The 12 crystals that contain lithium in the following table are characterised by their density and minimum direct gap, each value being the result of a calculation with PBE in SIESTA 5.4.2.

| crystal | density (g/cm³) | minimum direct gap (eV) |
|---|---|---|
| LiTa2CuO6 (R32) | 7.88 | 0.95 |
| CsLiTa2O6 (P4/mmm) | 7.49 | 1.97 |
| RbLiTa2O6 (P4/mmm) | 7.08 | 2.07 |
| LiTaO3 (P4/mbm) | 6.76 | 2.67 |
| LiNb2AgO6 (R32) | 5.59 | 1.38 |
| Li2PtF6 (P4_2/mnm) | 5.13 | 2.29 |
| LiAgSb2F12 (R-3m) | 3.43 | 1.53 |
| Li2TiO3 (C2/c) | 3.42 | 2.47 |
| LiNbO3 (Cmcm) | 3.40 | 3.24 |
| Li4BrCl3 (R-3m) | 2.43 | 5.03 |
| Na2LiScCl6 (Fm-3m) | 2.08 | 3.67 |
| LiHO (R3m) | 1.68 | 4.63 |

Among these crystals the minimum direct gap is largest for Li4BrCl3, at 5.03 eV, and smallest for LiTa2CuO6, at 0.95 eV. The density and the minimum direct gap tend to run in opposite directions: where the density is higher, the minimum direct gap is mostly smaller. A departure from this tendency is seen for LiTaO3 and LiAgSb2F12. Of the two, LiTaO3 has the higher density, 6.76 g/cm³ compared with 3.43 g/cm³, whereas its minimum direct gap, 2.67 eV, is larger than the 1.53 eV of LiAgSb2F12. LiAgSb2F12 and LiNbO3 have nearly the same density, 3.43 g/cm³ and 3.40 g/cm³, but their minimum direct gaps differ clearly, at 1.53 eV and 3.24 eV. A mean minimum direct gap of 1.92 eV is found for the 4 crystals that contain tantalum, and of 3.03 eV for the rest.